We calculated the volume per atom, band gap and maximum zone-centre phonon frequency without LO shift of 15 crystals that contain barium. The method was PBEsol, and the program was GPAW 26.7.0. The results fill the table below.

| crystal | volume per atom (Å³) | band gap (eV) | max. phonon at Γ, no LO shift (cm⁻¹) |
|---|---|---|---|
| BaB2H2 (P-3m1) | 11.038 | 0.0 | 2390 |
| BaPbH6 (R-3m) | 13.066 | 0.0 | 1381 |
| KBaH3 (cubic perovskite) | 19.883 | 1.7 | 1214 |
| BaO2 (I4/mmm) | 16.293 | 2.0 | 916 |
| BaSrHf2O6 (R3m) | 14.216 | 3.6 | 847 |
| BaScSiH (P-6m2) | 21.754 | 0.0 | 755 |
| BaTaO3 (cubic perovskite) | 13.593 | 0.0 | 566 |
| BaPbO3 (cubic perovskite) | 15.677 | 0.0 | 565 |
| BaSi2 (P-3m1) | 24.633 | 0.0 | 416 |
| Ba2NCl (R-3m) | 27.074 | 0.9 | 360 |
| BaLiBi (P-6m2) | 32.644 | 0.3 | 338 |
| BaAg2S2 (P-3m1) | 23.011 | 0.8 | 258 |
| BaPd2Bi2 (P4/mmm) | 26.698 | 0.0 | 167 |
| BaIF (half-Heusler) | 35.317 | 4.7 | 126 |
| BaIBr (half-Heusler) | 41.550 | 4.0 | 95 |

There is a clear trend. A larger volume per atom tends to come with a lower maximum zone-centre phonon frequency without LO shift. A few crystals may break it. KBaH3 and BaTaO3 go against the trend. The volume per atom is 19.883 Å³ for KBaH3 and 13.593 Å³ for BaTaO3. But the maximum zone-centre phonon frequency without LO shift is 1214 cm⁻¹ for KBaH3 and 566 cm⁻¹ for BaTaO3, so it is higher for KBaH3. Group the crystals by whether they contain hydrogen. The 4 that do have a mean maximum zone-centre phonon frequency without LO shift of 1435 cm⁻¹. The others have 423 cm⁻¹.